Overview of volume per atom, density and formation energy for crystals that contain niobium

For 10 crystals that contain niobium, the table lists volume per atom, density and formation energy. These are calculated values, obtained with PBEsol in the unnamed plane-wave code.

| crystal | volume per atom (Å³) | density (g/cm³) | formation energy (eV/atom) |
|---|---|---|---|
| HfNb3O8 (R-3m) | 10.2 | 7.94 | −2.6764 |
| TiNb3N4 (Imm2) | 10.4 | 7.66 | −1.3956 |
| NbN (WC type) | 10.7 | 8.33 | −1.3310 |
| HfNbAl3C4 (P-6m2) | 11.3 | 6.52 | −0.4168 |
| KEuHfNbO6 (P4/nmm) | 13.2 | 7.00 | −2.9738 |
| NbSiSnC (Cm) | 16.0 | 6.52 | 0.3753 |
| Nb2Mo (P-3m1) | 16.6 | 9.37 | −0.0757 |
| Nb5Se4 (I4/m) | 18.4 | 7.84 | −0.7696 |
| Hf3Nb (Pmm2) | 20.5 | 12.74 | 0.0948 |
| NbGe2Sn (Pmm2) | 23.9 | 6.19 | 0.4149 |

The volume per atom is largest for NbGe2Sn, at 23.9 Å³, and smallest for HfNb3O8, at 10.2 Å³. There is a general tendency for the volume per atom to be larger where the formation energy is higher. TiNb3N4 has a higher formation energy than KEuHfNbO6 (−1.3956 eV/atom against −2.9738 eV/atom), but its volume per atom, 10.4 Å³, is smaller than that of KEuHfNbO6, 13.2 Å³.